### Results for crystals of space group P-43m: longitudinal speed of sound and elastic constant C44

Below are longitudinal speed of sound and elastic constant C44 for 16 crystals of space group P-43m. All numbers come from our own PET-MAD-S 1.6 calculations in UPET.

```
crystal      longitudinal speed of sound (km/s)  C44 (GPa)
CdHg3Te4                                   2.61       14.0
InB3As4                                    5.89       77.6
NbCu3S4                                    4.30       20.2
In4SbP3                                    4.32       35.1
Hf4PdPt3Ge4                                4.28       75.0
SiGe7                                      4.88       48.6
Ga4Sb3P                                    4.30       41.5
InB3Sb4                                    4.80       52.8
Zn3CdTe4                                   3.55       27.3
InB3N4                                     9.40      129.5
Mg4TiN4                                    8.93       79.6
Cs4SnS4                                    2.68        8.0
K4SnS4                                     3.77        9.2
B4PN3                                     13.77      288.8
Al4P3N                                     8.55       81.5
InB3P4                                     7.83       90.6
```

The longitudinal speed of sound and the elastic constant C44 tend to rise together here: a higher longitudinal speed of sound usually comes with a higher elastic constant C44. Not every pair follows the pattern. For In4SbP3 and Hf4PdPt3Ge4, the longitudinal speeds of sound are 4.32 km/s and 4.28 km/s, so In4SbP3 has the higher longitudinal speed of sound, yet the elastic constants C44 are 35.1 GPa and 75.0 GPa, and the elastic constant C44 of In4SbP3 is the lower one.